Sheets that contain sulfur: computed effective electron mass and energy above the bulk

Listed below are the effective electron mass and energy above the bulk of 12 sheets that contain sulfur. The values were calculated with VASP at the r2SCAN+D3(BJ) level.

| crystal | form | electron mass (mₑ) | energy above the bulk (J/m²) |
|---|---|---|---|
| WMo2Se3S3 | 2 layers | 0.459 | 0.451 |
| Ga4TeSeS2 | single layer | 0.207 | 0.260 |
| TiSn2S6 | single layer | 0.866 | 0.310 |
| ZrHf3Se3S5 | single layer | 0.384 | 0.328 |
| Nb2SeS3Br4 | 3 layers | 0.964 | 0.272 |
| SnSeS | 4 layers | 0.332 | 0.311 |
| Sn2SeS3 | single layer | 0.364 | 0.278 |
| Ga2SeS | 3 layers | 0.436 | 0.274 |
| HfPt2S6 | single layer | 1.076 | 0.320 |
| Sb4Te4SeS | single layer | 0.127 | 0.355 |
| W2MoS6 | single layer | 0.352 | 0.451 |
| GaInS2 | 2 layers | 0.221 | 0.276 |

A close match in energy above the bulk between Nb2SeS3Br4 (0.272 J/m²) and Ga2SeS (0.274 J/m²) is not reflected in the effective electron mass, which amounts to 0.964 mₑ and 0.436 mₑ, respectively. Within this table, the effective electron mass shows no systematic dependence on the energy above the bulk. When the crystals are divided according to whether they contain gallium, mean energies above the bulk of 0.270 J/m² (for the 3 that do) and 0.342 J/m² (for the others) are obtained.